Crystals that contain tin and their calculated density and volume per atom

The table lists the density and volume per atom of 16 crystals that contain tin, calculated with PBE in VASP. The column for mean atomic mass is derived from the formula and does not depend on the calculations.

| crystal | structure | mean atomic mass (u) | density (g/cm³) | volume per atom (Å³) |
|---|---|---|---|---|
| AlSnH4 | P4/mmm | 24.95 | 3.7 | 11.2 |
| SnO2 | P4mm | 50.24 | 4.1 | 20.2 |
| Si2Sn | cubic Laves | 58.29 | 5.1 | 19.0 |
| Sn2Se | antifluorite | 105.46 | 5.7 | 30.8 |
| GeSn3O4 | P4mm | 61.59 | 5.7 | 17.9 |
| SnSe | I4mm | 98.84 | 5.9 | 27.8 |
| Ge2Sn | P-4m2 | 87.99 | 6.0 | 24.4 |
| Ge5Sn | P6/mmm | 80.31 | 6.0 | 22.1 |
| Ga2SnSe | P6/mmm | 84.28 | 6.1 | 22.9 |
| GaSn | rock salt | 94.22 | 6.4 | 24.4 |
| Sn3Sb2 | R-3m | 119.93 | 6.6 | 30.3 |
| Cd2SnO3 | Cmmm | 65.25 | 6.7 | 16.1 |
| Zn2SnN3 | P-3m1 | 48.58 | 7.2 | 11.2 |
| CrSn | P4/mmm | 85.35 | 7.8 | 18.1 |
| Nb2SnSe | Amm2 | 95.87 | 7.9 | 20.2 |
| WSn | rock salt | 151.28 | 11.8 | 21.2 |

The 4 crystals that contain selenium have a mean volume per atom of 25.4 Å³, the others one of 19.7 Å³. Across the table, volume per atom and mean atomic mass tend to increase together: crystals with a larger volume per atom mostly have a higher mean atomic mass. The tendency does not hold for Ge2Sn relative to WSn: with 24.4 Å³ against 21.2 Å³, Ge2Sn has the larger volume per atom, but its mean atomic mass of 87.99 u is lower than that of WSn, 151.28 u.